## Density of states near the Fermi level and work function of films with (10-10) faces

Below are density of states near the Fermi level and work function of 8 films with (10-10) faces. All values come from r2SCAN calculations in VASP. The underlying structures come from a prior relaxation with LDA.

```json
[
  {"crystal": "YMgGa(10-10)", "crystal structure": "P-62m", "film": "6.2 Å", "DOS within 0.2 eV of the Fermi level (states/eV per atom)": 0.998, "work function (eV)": 3.013},
  {"crystal": "ScRuGe(10-10)", "crystal structure": "P-62m", "film": "5.9 Å", "DOS within 0.2 eV of the Fermi level (states/eV per atom)": 0.750, "work function (eV)": 3.887},
  {"crystal": "CoPd(10-10)", "crystal structure": "P-3m1", "film": "9.1 Å", "DOS within 0.2 eV of the Fermi level (states/eV per atom)": 0.745, "work function (eV)": 4.891},
  {"crystal": "Al5W(10-10)", "crystal structure": "P6_322", "film": "4.2 Å", "DOS within 0.2 eV of the Fermi level (states/eV per atom)": 0.656, "work function (eV)": 4.571},
  {"crystal": "TiO(10-10)", "crystal structure": "P-62m", "film": "11.4 Å", "DOS within 0.2 eV of the Fermi level (states/eV per atom)": 0.479, "work function (eV)": 3.875},
  {"crystal": "CuSn(10-10)", "crystal structure": "NiAs type", "film": "7.1 Å", "DOS within 0.2 eV of the Fermi level (states/eV per atom)": 0.468, "work function (eV)": 4.253},
  {"crystal": "Hf2CN(10-10)", "crystal structure": "P-3m1", "film": "10.9 Å", "DOS within 0.2 eV of the Fermi level (states/eV per atom)": 0.449, "work function (eV)": 3.479},
  {"crystal": "MnPdGe(10-10)", "crystal structure": "P-62m", "film": "16.0 Å", "DOS within 0.2 eV of the Fermi level (states/eV per atom)": 0.342, "work function (eV)": 4.446}
]
```

The work function ranges from 3.013 eV for YMgGa(10-10) to 4.891 eV for CoPd(10-10). In this set, the work function does not follow the density of states near the Fermi level in any clear way. For ScRuGe(10-10) and CoPd(10-10), the density of states near the Fermi level is nearly equal (0.750 states/eV per atom, 0.745 states/eV per atom), whereas the work function is clearly not (3.887 eV, 4.891 eV).